### Results for crystals with the zinc-blende structure: minimum direct gaps

We calculated the minimum direct gaps of 7 crystals with the zinc-blende structure with AM05+SOC, using Elk 10.4.9. The results are collected in the table. The crystal structures had been relaxed with PBEsol before these calculations. Unlike the other columns, the mean atomic mass followed directly from the formula.

```
crystal  minimum direct gap (eV)  mean atomic mass (u)
CdTe                       0.472                   120
ZnTe                       1.039                    96
CdS                        1.126                    72
PbS                        1.213                   120
ZnS                        2.188                    49
MgTe                       2.195                    76
MgS                        3.450                    28
```

Crystals with a larger minimum direct gap mostly had a lower mean atomic mass, though not in every case. Comparing PbS with ZnTe gave an exception. PbS had a larger minimum direct gap, 1.213 eV against 1.039 eV, and still a mean atomic mass that was higher, 120 u against 96 u.